Calculated maximum atomic spin moment and band gap on the k-point mesh for crystals that contain rubidium

The maximum atomic spin moment and band gap on the k-point mesh in the following table were computed in VASP with PBE+U, for 16 crystals that contain rubidium. Gaps under 0.1 eV are given as zero. Unlike the other columns, the mean atomic mass was not calculated but taken from the formula.

| crystal | structure | max. spin moment of an atom (μB) | gap on the k-point mesh (eV) | mean atomic mass (u) |
|---|---|---|---|---|
| Rb3FeF6 | Fm-3m | 4.42 | 4.08 | 42.62 |
| Cs2RbMn2F9 | P6_3/mmc | 3.96 | 0.14 | 45.15 |
| Rb2KNiO3 | P2_1/c | 1.99 | 1.80 | 45.25 |
| Rb2Zn3NiF10 | P-1 | 1.84 | 3.41 | 38.48 |
| Rb3Mn2NiF9 | P6_3/mmc | 4.65 | 4.18 | 39.73 |
| Rb4VCoO6 | Amm2 | 2.95 | 1.68 | 45.65 |
| Rb2MnW3O12 | R-3m | 3.00 | 1.41 | 53.85 |
| Rb2CrAg3O4 | Ibam | 2.03 | 0.00 | 61.05 |
| RbVFeF6 | Imma | 3.78 | 2.21 | 34.03 |
| Cs2RbGdCl6 | Fm-3m | 6.85 | 4.91 | 72.12 |
| RbZrNiF7 | Cmcm | 1.86 | 5.13 | 36.84 |
| Rb4CaFe3F12 | R-3m | 3.78 | 3.45 | 38.87 |
| Rb2MnAgF6 | Fm-3m | 4.23 | 0.00 | 44.77 |
| RbK2Cr8O17 | Cm | 2.81 | 0.00 | 30.41 |
| RbSrCrO3 | Cmce | 2.81 | 1.75 | 45.51 |
| Rb3NiF6 | P-1 | 2.33 | 2.61 | 42.91 |

Taking the 3 crystals that contain chromium on their own, their band gap on the k-point mesh averages 0.58 eV, against 2.69 eV for the rest. The band gap on the k-point mesh does not follow the mean atomic mass in any obvious pattern here.